# Calculated formation energies of crystals that contain tin

Listed below are 16 crystals that contain tin together with their formation energies, as calculated in VASP at the PBE level. The mean atomic mass in the table is not a calculated result. It follows directly from the chemical formula.

```json
[
  {"crystal": "V9Ga2Sn (Pmmm)", "mean atomic mass (u)": 59.72, "formation energy (eV/atom)": -0.13},
  {"crystal": "Si2SnPbC2 (Imm2)", "mean atomic mass (u)": 67.68, "formation energy (eV/atom)": 0.24},
  {"crystal": "SrCa2MgSn2 (Pmn2_1)", "mean atomic mass (u)": 71.58, "formation energy (eV/atom)": -0.51},
  {"crystal": "Ge13Sn (Cm)", "mean atomic mass (u)": 75.92, "formation energy (eV/atom)": 0.02},
  {"crystal": "Ge11Sn (Cm)", "mean atomic mass (u)": 76.47, "formation energy (eV/atom)": 0.02},
  {"crystal": "Cs2Sn2IBrCl4 (P4/mmm)", "mean atomic mass (u)": 85.18, "formation energy (eV/atom)": -1.38},
  {"crystal": "ScSn3As4 (Pm-3m)", "mean atomic mass (u)": 87.60, "formation energy (eV/atom)": -0.31},
  {"crystal": "CoNiSn2 (Pnnm)", "mean atomic mass (u)": 88.76, "formation energy (eV/atom)": -0.13},
  {"crystal": "SrCr2Sn3 (P2_12_12)", "mean atomic mass (u)": 91.29, "formation energy (eV/atom)": 0.19},
  {"crystal": "SmCo6Sn6 (P6/mmm)", "mean atomic mass (u)": 93.56, "formation energy (eV/atom)": -0.14},
  {"crystal": "CuAgSn2 (Pnnm)", "mean atomic mass (u)": 102.21, "formation energy (eV/atom)": 0.03},
  {"crystal": "YNb6Sn6 (P6/mmm)", "mean atomic mass (u)": 104.51, "formation energy (eV/atom)": -0.32},
  {"crystal": "La4Mn2FeCoSn4 (I-42m)", "mean atomic mass (u)": 104.59, "formation energy (eV/atom)": -0.37},
  {"crystal": "PrMnSn4 (P2/m)", "mean atomic mass (u)": 111.78, "formation energy (eV/atom)": -0.27},
  {"crystal": "Si3Sn2Pb3 (P3m1)", "mean atomic mass (u)": 117.91, "formation energy (eV/atom)": 0.39},
  {"crystal": "InAuPtSn (F-43m)", "mean atomic mass (u)": 156.40, "formation energy (eV/atom)": -0.14}
]
```

The highest formation energy in the table belongs to Si3Sn2Pb3, at 0.39 eV/atom, and the lowest to Cs2Sn2IBrCl4, at -1.38 eV/atom. In this table there is no clear relation between the formation energy and the mean atomic mass. Some of these crystals exist only on paper, and calculations of this kind do not show whether all of them can be made.